What you see in the table are the effective electron masses of 16 crystals of space group R3m, calculated with GLLB-SC using GPAW. The geometry of each crystal comes from an earlier relaxation with PBE. Keep in mind that the mean atomic mass comes from the formula, not from the calculations. Whether all of these crystals can be made is not something these calculations show. Some exist only on paper.

```
crystal    electron mass (mₑ)  mean atomic mass (u)
KBrO3                    0.92                  33.4
ZrSiC2                   0.59                  35.8
K4BeAsP                  0.36                  38.8
Mg2PBr                   0.29                  39.9
Ga2AsP                   0.08                  61.3
GaAlAs2                  0.07                  61.6
AlInAsP                  0.11                  61.9
TiSn3TeS7                0.67                  63.0
TiSnPb2O6                0.47                  67.7
MgHgS2                   0.16                  72.3
ZnPbS2                   0.56                  84.2
GaAlSb2                  0.03                  85.1
MgPbSeS                  0.44                  85.6
Sn4Se7S                  0.36                  88.3
HgPbS2                   0.24                 118.0
ZnPbTeSe                 0.46                 119.8
```

The effective electron mass is largest for KBrO3 (0.92 mₑ) and smallest for GaAlSb2 (0.03 mₑ). Knowing the mean atomic mass of a crystal here doesn't let you guess its effective electron mass. There is no clear pattern between them. If we split the table, the 3 crystals that contain gallium average 0.06 mₑ in effective electron mass, and the others average 0.43 mₑ.